**A table of band gaps for crystals of space group I-42m that contain oxygen**

For 9 crystals of space group I-42m that contain oxygen, the band gaps were calculated with WC. The calculations were done in FLEUR. The table shows the results. The atomic positions and cells were relaxed with PBEsol beforehand. The calculations did not produce the mean atomic mass. It was worked out from the formula.

```
crystal    mean atomic mass (u)  band gap (eV)
ZrHf3O8                   62.89           4.36
BaSrHf2O6                 67.79           3.92
LaYGa2O6                  46.33           3.66
BaSrZr2O6                 50.34           3.54
YScAl2O6                  28.38           3.02
SrCaTi2O6                 31.94           2.21
NaLaTi2O6                 35.36           2.10
ZrSn3O8                   47.95           1.83
ScAl2InO6                 30.97           1.72
```

- Crystals with a higher mean atomic mass tend to have a larger band gap as well. This is a general trend and not a strict rule.
- One exception can be seen when ZrSn3O8 is compared with YScAl2O6. ZrSn3O8 has the higher mean atomic mass, 47.95 u against 28.38 u. But its band gap is smaller, 1.83 eV against 3.02 eV.
- The table spans values of the band gap from 1.72 eV to 4.36 eV. The top value is found for ZrHf3O8. The bottom value is found for ScAl2InO6.